Band gap and electron affinity of films that contain magnesium

This table holds the band gap and electron affinity that I calculated for 8 films that contain magnesium. The calculations were done with PBEsol in VASP 6.6.1.

| crystal | crystal structure | film | band gap (eV) | electron affinity (eV) |
|---|---|---|---|---|
| MgZnSe2(110) | I-42d | 8.2 Å | 2.3 | 3.7 |
| MgGeN2(11-20) | P3m1 | 12.8 Å | 0.7 | 4.0 |
| MgZnHF3(110) | Cmcm | 4.5 Å | 5.9 | 2.1 |
| MgZn2O3(11-20) | P3m1 | 8.1 Å | 1.7 | 4.0 |
| CaMg2Bi2(11-20) | P-3m1 | 9.5 Å | 0.6 | 3.5 |
| NaMgF3(100) | Pnma | 11.0 Å | 5.9 | 2.2 |
| MgZn5O6(10-10) | P31m | 14.6 Å | 1.4 | 4.9 |
| MgH2(100) | rutile | 11.2 Å | 3.1 | 2.9 |

Crystals with a larger electron affinity mostly have a smaller band gap. MgZn2O3(11-20) and CaMg2Bi2(11-20) are an exception. MgZn2O3(11-20) has the larger electron affinity (4.0 eV against 3.5 eV). Yet its band gap is larger, at 1.7 eV against 0.6 eV. I find the largest electron affinity for MgZn5O6(10-10) (4.9 eV) and the smallest for MgZnHF3(110) (2.1 eV).